The table lists the volume per atom and minimum direct gap of 15 crystals of two elements, calculated with r2SCAN+rVV10 in the unnamed plane-wave code.

| crystal | structure | volume per atom (Å³) | minimum direct gap (eV) |
|---|---|---|---|
| CdI2 | P3m1 | 35.89 | 2.889 |
| CdI2 | R-3m | 35.89 | 2.861 |
| InS | P6_3/mmc | 26.43 | 1.245 |
| Ga2Se3 | Pnma | 25.85 | 1.563 |
| CdCl2 | R-3m | 24.66 | 4.326 |
| HfS2 | R-3m | 24.56 | 2.140 |
| As2Se3 | C2/m | 24.15 | 0.820 |
| CdS | Cmcm | 21.59 | 1.571 |
| Si2Ge | I-4m2 | 20.78 | 0.747 |
| La2O3 | R-3 | 18.65 | 4.156 |
| Ta2O5 | Pmmn | 13.74 | 3.467 |
| Ge3N4 | P6_3/m | 12.26 | 2.691 |
| V2O5 | P2_1/m | 11.14 | 2.112 |
| NiO2 | P-3m1 | 9.61 | 1.482 |
| TiO2 | P2_1/c | 9.59 | 2.713 |

Across the table, the volume per atom gave no clear indication of the minimum direct gap. The mean volume per atom was 12.55 Å³ for the 5 crystals that contain oxygen, against 25.21 Å³ for the rest. Although CdCl2 and HfS2 were nearly equal in volume per atom (24.66 Å³, 24.56 Å³), the minimum direct gap was 4.326 eV for CdCl2 and 2.140 eV for HfS2.